Calculated transverse speed of sound and shear modulus of crystals that contain cadmium

We calculated the transverse speed of sound and shear modulus of 17 crystals that contain cadmium with PET-OMat-S, using UPET. The results are collected in the table. The mean atomic mass is given by the formula of each crystal and was not computed.

| crystal | structure | mean atomic mass (u) | transverse speed of sound (km/s) | shear modulus (GPa) |
|---|---|---|---|---|
| CdCo6Hg2Si3 | Cmmm | 79.3 | 2.587 | 67.9 |
| ZnCdNi4O8 | I-4 | 38.6 | 2.815 | 46.8 |
| CdFeCoSb2P6O24 | R3 | 29.7 | 3.426 | 44.3 |
| Mg2CdCoO4 | Pm | 35.5 | 2.798 | 34.5 |
| ZnCdCu4Ge2Se8 | Amm2 | 75.6 | 2.125 | 24.4 |
| Zn2Cd2SeS3 | P3m1 | 66.3 | 2.192 | 22.1 |
| MgZnCd2TeS3 | P1 | 67.3 | 2.118 | 19.2 |
| Mg4CdS5 | P3m1 | 37.0 | 2.703 | 18.9 |
| Mg3CdS4 | P-43m | 39.2 | 2.619 | 18.7 |
| CdCu3O4 | Pm | 45.9 | 1.754 | 18.7 |
| Cd2Cu3AgSn2Se8 | C2 | 87.0 | 1.784 | 17.6 |
| Mg4Cd4Se3S5 | R3m | 59.0 | 2.111 | 16.8 |
| CdHg5Te6 | Pm | 156.7 | 1.497 | 15.8 |
| Ca2CdPd | Amm2 | 74.7 | 1.852 | 15.8 |
| Cd12Te2Se9S | Cm | 97.8 | 1.680 | 15.0 |
| Cd5Te2Se2S | Cm | 100.7 | 1.679 | 15.0 |
| Cd6Te3Se2S | P31m | 103.9 | 1.598 | 13.6 |

The highest transverse speed of sound in the table belongs to CdFeCoSb2P6O24, at 3.426 km/s. The lowest belongs to CdHg5Te6, at 1.497 km/s. In most cases, the crystals with a higher transverse speed of sound are those with a lower mean atomic mass. The tendency does not hold for CdCo6Hg2Si3 and CdCu3O4. With 2.587 km/s against 1.754 km/s, CdCo6Hg2Si3 has the higher transverse speed of sound, but with 79.3 u against 45.9 u, its mean atomic mass is higher. If we separate the 3 crystals that contain cobalt from the rest, their mean transverse speed of sound is 2.937 km/s, against 2.038 km/s for the rest.